# Crystals of space group Pmn2_1 and their calculated formation energy and volume per atom

Listed below are the formation energy and volume per atom of 16 crystals of space group Pmn2_1, as calculated using PBEsol and the VASP code. The mean atomic mass listed in the table follows from the composition and requires no calculation.

| crystal | mean atomic mass (u) | formation energy (eV/atom) | volume per atom (Å³) |
|---|---|---|---|
| GaInSbP | 84.3 | -0.1349 | 26.51 |
| CoPdGe2 | 77.7 | -0.3564 | 14.26 |
| ScTaGa2 | 91.3 | -0.4012 | 17.42 |
| AlAuSeS | 83.7 | -0.4071 | 19.10 |
| Cd2TeS | 96.1 | -0.4750 | 29.11 |
| Cu2ZnSnS4 | 54.9 | -0.4815 | 19.43 |
| InPd2P | 89.7 | -0.4916 | 16.42 |
| Pd2SiSn | 89.9 | -0.5852 | 16.72 |
| SrCaH4 | 22.0 | -0.5952 | 12.86 |
| Pd4SiGe | 87.7 | -0.6535 | 14.43 |
| Ti2NiPtSi2 | 67.6 | -0.9909 | 13.72 |
| TiNbS4 | 44.8 | -1.1081 | 18.50 |
| ZrHfN | 94.6 | -1.4078 | 15.37 |
| WSnO5 | 54.6 | -1.8546 | 14.08 |
| Li2MnAlO4 | 20.0 | -2.2253 | 10.21 |
| TiGeO4 | 30.7 | -2.4669 | 9.90 |

The volume per atom is largest for Cd2TeS (29.11 Å³) and smallest for TiGeO4 (9.90 Å³). The data suggest that the volume per atom is generally larger in crystals whose formation energy is higher. An exception is CoPdGe2: its formation energy (-0.3564 eV/atom) is higher than that of TiNbS4 (-1.1081 eV/atom), yet its volume per atom (14.26 Å³) is smaller than that of TiNbS4 (18.50 Å³). For Cd2TeS and Cu2ZnSnS4, the formation energy is almost equal (-0.4750 eV/atom and -0.4815 eV/atom), but the volume per atom is 29.11 Å³ and 19.43 Å³, respectively.